Crystals of three elements, with elastic constant C12 and maximum zone-centre phonon frequency without LO shift

Calculated elastic constant C12 and maximum zone-centre phonon frequency without LO shift are tabulated for 13 crystals of three elements. Calculations were done with MACE-MPA-0 in MACE 0.3.16.

```
crystal   structure  C12 (GPa)  max. phonon at Γ, no LO shift (cm⁻¹)
Co2NiCu2        R3m     120.37                                   251
BaPbO2       P4/mmm      59.10                                   255
Zn2AlCu5     I4/mmm     100.20                                   276
AlCu9Pt2     P4/mmm     122.98                                   278
MnWAs        P4/nmm     113.37                                   294
NaAgS        I4/mmm      28.39                                   332
Al4CuRh      P4/mmm      42.24                                   346
TiNiSi        P-62m     101.27                                   375
TiCrN2     P6_3/mmc     125.76                                   459
Gd2YO2       I4/mmm      41.83                                   473
WSiC2         I-42d     185.13                                   565
Hf5CrN6      P4/mmm     210.40                                   582
YAuO2          R-3m      79.04                                   619
```

The elastic constant C12 ranges from 28.39 GPa for NaAgS to 210.40 GPa for Hf5CrN6. In this table, the elastic constant C12 does not follow the maximum zone-centre phonon frequency without LO shift in any clear way. A mean elastic constant C12 of 59.99 GPa is found for the 3 crystals that contain oxygen, against 115.01 GPa for the rest.